### Data on crystals with the cubic perovskite structure: lattice parameter a, band gap and density of states near the Fermi level

The following data cover 10 crystals with the cubic perovskite structure. Their lattice parameter a, band gap and density of states near the Fermi level were calculated with r2SCAN+rVV10, using VASP 6.6.1. Unlike the other values, the mean atomic mass is fixed by the formula and was not calculated.

```
crystal  a (Å)  band gap (eV)  DOS within 0.2 eV of the Fermi level (states/eV per atom)  mean atomic mass (u)
BaPbO3    4.30           0.00                                                       0.37                  78.5
LaAuO3    4.12           0.00                                                       0.15                  76.8
BaTaO3    4.09           0.00                                                       0.23                  73.3
TiBiO3    3.93           0.00                                                       0.49                  61.0
LaAgO3    4.05           0.00                                                       0.17                  59.0
BaMoO3    4.03           0.00                                                       0.37                  56.3
BaNbO3    4.13           0.00                                                       0.26                  55.6
LaCuO3    3.83           0.00                                                       0.22                  50.1
LaTiO3    3.93           0.00                                                       0.40                  47.0
VAlO3     3.59           0.00                                                       0.43                  25.2
```

Of the crystals listed, BaPbO3 has the largest lattice parameter a (4.30 Å) and VAlO3 the smallest lattice parameter a (3.59 Å). Crystals with a larger lattice parameter a tend to have a higher mean atomic mass as well.

The tendency does not hold for BaNbO3 and TiBiO3. Here the crystal with the larger lattice parameter a, BaNbO3 (4.13 Å against 3.93 Å), has the lower mean atomic mass (55.6 u against 61.0 u). The lattice parameter a grows with every step down the group, as the series LaCuO3 3.83 Å, LaAgO3 4.05 Å, LaAuO3 4.12 Å shows.